This table summarises the formation energy and density of 15 crystals of three elements. The values are not measured but were calculated with r2SCAN in the unnamed plane-wave code.

| crystal | structure | formation energy (eV/atom) | density (g/cm³) |
|---|---|---|---|
| AgAuPb3 | C2 | 0.017 | 11.72 |
| Au6GeSn | Pmm2 | 0.058 | 15.45 |
| Al3InN4 | P3m1 | -1.152 | 4.49 |
| Mg5ZnTe6 | P-31m | -0.859 | 5.09 |
| NaMgBi | P4/nmm | -0.530 | 4.91 |
| ScAlO3 | P4/mbm | -3.346 | 4.26 |
| YTiO3 | cubic perovskite | -3.258 | 5.34 |
| MnZnW | Ama2 | 0.316 | 13.00 |
| HgGeS | P3m1 | -0.140 | 6.40 |
| HgZnTe2 | I-42d | -0.378 | 6.81 |
| CaTiO3 | R3c | -3.441 | 3.98 |
| TlAgSe2 | I-42d | -0.252 | 6.67 |
| SrHgF3 | R3c | -2.755 | 6.10 |
| Au4N3Cl3 | C2 | 0.758 | 8.35 |
| Ga6Sb5P | Cm | -0.234 | 5.37 |

A higher formation energy is, for the most part, accompanied by a higher density. One departure concerns NaMgBi and SrHgF3. With a formation energy of -0.530 eV/atom, NaMgBi exceeds SrHgF3 (-2.755 eV/atom), while its density, at 4.91 g/cm³, is lower than that of SrHgF3, at 6.10 g/cm³.

The comparison of Al3InN4 with YTiO3 likewise departs from the trend. Here Al3InN4 exhibits the higher formation energy (-1.152 eV/atom versus -3.258 eV/atom), yet its density of 4.49 g/cm³ is lower than the 5.34 g/cm³ found for YTiO3. The mean formation energy is -3.348 eV/atom among the 3 crystals that contain oxygen and -0.429 eV/atom among those that do not.